## Crystals that contain bromine, with calculated volume per atom, density and band gap

The table lists volume per atom, density and band gap for 8 crystals that contain bromine. All values were calculated with r2SCAN in the unnamed plane-wave code.

```
crystal    structure  volume per atom (Å³)  density (g/cm³)  band gap (eV)
Cs2AgPBr6     P4/mmm                 31.94              4.6          0.000
Ni2AsBr        P-4m2                 18.49              6.1          0.000
Ba5Br8Cl2       P4/n                 35.54              4.4          4.931
Cs2TiI5Br       I4mm                 42.69              4.4          1.056
CsPbI2Br      P4/mmm                 47.81              4.7          1.736
AgBr       CsCl type                 22.67              6.9          0.743
Cs2CuPBr6     P4/mmm                 30.01              4.6          0.000
Cs2YAgBr6      Fm-3m                 35.72              4.4          3.905
```

A larger band gap mostly goes with a larger volume per atom in this table. Compare Ba5Br8Cl2 with Cs2TiI5Br. Ba5Br8Cl2 has the larger band gap (4.931 eV against 1.056 eV), but its volume per atom is smaller (35.54 Å³ against 42.69 Å³).